Calculated volume per atom and maximum zone-centre phonon frequency without LO shift of crystals that contain tin

The table below lists the volume per atom and maximum zone-centre phonon frequency without LO shift of 18 crystals that contain tin, which I calculated with PET-MAD-S 1.6+D3(BJ) in UPET. Unlike the other values, the mean atomic mass follows from the chemical formula and not from the calculations.

```
crystal             structure  mean atomic mass (u)  volume per atom (Å³)  max. phonon at Γ, no LO shift (cm⁻¹)
SnAs2H22C16Br6F2          P-1                  20.4                  13.7                               3197.54
Si4SnC5                   R3m                  29.1                  11.4                                944.45
SrCa2SnF8                P4mm                  36.5                  14.8                                515.33
Ca2SnO4                  Pbam                  37.6                  12.9                                615.61
Ca2ZrSnO6               Fm-3m                  38.6                  13.3                                893.76
GeSnO4                   Cmmm                  42.6                  10.6                                811.30
SiSnC2                    R3m                  42.7                  13.1                                826.84
SnO2                 P4_2/nmc                  50.2                  11.3                                746.89
SnO2                   rutile                  50.2                  12.0                                766.77
ZnSnN2                    R3m                  53.0                  13.4                                666.48
Cs2SnF6                 Fm-3m                  55.4                  20.8                                551.98
Nb2Sn3S10                C2/m                  57.5                  22.1                                361.69
HfSnO4                   Cmmm                  60.2                  12.2                                786.00
SnS2                 P4_2/nmc                  60.9                  25.6                                381.51
SiSn              zinc blende                  73.4                  27.0                                342.56
TiSnSe4                  P3m1                  80.4                  24.3                                298.46
SnPI                       Cm                  92.2                  30.8                                324.84
SnPb3I8                  P2/m                 146.3                  42.2                                126.49
```

- Where the maximum zone-centre phonon frequency without LO shift is higher, the mean atomic mass is mostly lower.
- I would point to HfSnO4 and SrCa2SnF8 as a case that goes against this. Although HfSnO4 has the higher maximum zone-centre phonon frequency without LO shift (786.00 cm⁻¹, compared with 515.33 cm⁻¹), its mean atomic mass (60.2 u) is higher than that of SrCa2SnF8 (36.5 u).
- I find the highest maximum zone-centre phonon frequency without LO shift for SnAs2H22C16Br6F2, at 3197.54 cm⁻¹, and the lowest for SnPb3I8, at 126.49 cm⁻¹.
- Among the 3 crystals that contain carbon, the maximum zone-centre phonon frequency without LO shift averages 1656.28 cm⁻¹. Among the others it averages 545.98 cm⁻¹.